Calculated Young's modulus, density of states near the Fermi level and elastic constant C44 of crystals that contain lutetium

The following table reports calculated Young's modulus, density of states near the Fermi level and elastic constant C44 for 6 crystals that contain lutetium, obtained with PBE in SIESTA.

| crystal | Young's modulus (GPa) | DOS within 0.2 eV of the Fermi level (states/eV per atom) | C44 (GPa) |
|---|---|---|---|
| LuMg (CsCl type) | 60.24 | 1.107 | 47.99 |
| LuH2 (fluorite) | 151.60 | 0.193 | 78.88 |
| LuMgZn2 (Heusler) | 121.22 | 0.331 | 66.94 |
| LuAu (CsCl type) | 115.57 | 0.487 | 47.62 |
| LuMgHg2 (Heusler) | 98.99 | 0.320 | 52.34 |
| LuBi (rock salt) | 84.09 | 0.149 | 22.07 |

The elastic constant C44 ranges from 22.07 GPa for LuBi to 78.88 GPa for LuH2. A higher elastic constant C44 is, for most of the crystals, accompanied by a higher Young's modulus. This trend is not without exceptions. LuMg has a higher elastic constant C44 than LuAu (47.99 GPa against 47.62 GPa), yet its Young's modulus is lower (60.24 GPa against 115.57 GPa). A comparison of LuMg and LuAu reveals a clear difference in Young's modulus (60.24 GPa and 115.57 GPa) despite nearly equal values of the elastic constant C44 (47.99 GPa and 47.62 GPa).